The values in the table below are the defect formation energy and outward shift of the neighbours of 8 silicon vacancies, calculated with PET-MAD-S 1.6 using UPET.

```
crystal     crystal structure                                                     defect  defect formation energy (eV)  mean outward shift of neighbours (Å)
Sr5Si2Se               P4/mmm                               Si vacancy, cell of 31 atoms                           0.4                                  0.24
Pd6Si2Ge                P-62m                               Si vacancy, cell of 26 atoms                           1.4                                  0.05
Zr3HfSi4S4               I4mm                               Si vacancy, cell of 23 atoms                           1.9                                  0.01
HfTi2NbSi8                 Pm                 Si vacancy (site 7 of 8), cell of 23 atoms                           1.4                                  0.00
W3Si5Ge                  Fmm2  Si vacancy (next to 1 Ge, 4 Si and 5 W), cell of 26 atoms                           1.7                                 -0.02
Si4GeSn2C5               P3m1                 Si vacancy (site 1 of 4), cell of 35 atoms                          -0.2                                 -0.03
Ba3Si4               P4_2/mnm                 Si vacancy (3-fold site), cell of 27 atoms                           0.1                                 -0.14
Si3Ge4Sn                 Pmm2                 Si vacancy (site 2 of 2), cell of 31 atoms                           2.6                                 -0.29
```

The Si vacancy in Sr5Si2Se comes out with the largest outward shift of the neighbours in the table (0.24 Å), and the Si vacancy in Si3Ge4Sn with the smallest outward shift of the neighbours (-0.29 Å). The outward shift of the neighbours and the defect formation energy do not seem to be connected in any obvious way here.